**A look at surface energy and work function in films that contain indium**

For 11 films that contain indium, the surface energy and work function listed here come from calculations with PBE, carried out in the unnamed plane-wave code.

```
crystal,crystal structure,film,surface energy (J/m²),work function (eV)
LaInPt(10-10),P-62m,6.7 Å,1.03,2.69
Y2Sc2InN5(100),C2/m,14.4 Å,2.59,3.09
ScNbInC(10-10),P6_3mc,14.1 Å,2.05,3.35
TiNbInC(11-20),P-6m2,4.7 Å,2.08,3.77
In2Ag(101),I4/mcm,8.9 Å,0.43,3.92
In2SbP(11-20),R-3m,8.0 Å,0.45,4.13
Mn3Ga2InNi6(10-10),P-3m1,3.6 Å,1.70,4.14
In2Au(110),antifluorite,11.8 Å,0.52,4.18
In2TeSe(110),P4/mmm,15.3 Å,0.17,4.31
InCu2Sb(11-20),P-6m2,10.5 Å,0.74,4.43
In3AsP2(110),P4mm,5.6 Å,0.29,4.69
```

- The largest work function in the table belongs to In3AsP2(110), at 4.69 eV, while LaInPt(10-10) sits at the other end with 2.69 eV.
- Broadly speaking, a higher surface energy goes hand in hand with a smaller work function in this table.
- The trend does not always hold. TiNbInC(11-20) has a higher surface energy than LaInPt(10-10) (2.08 J/m² against 1.03 J/m²), yet its work function is larger: 3.77 eV compared with 2.69 eV.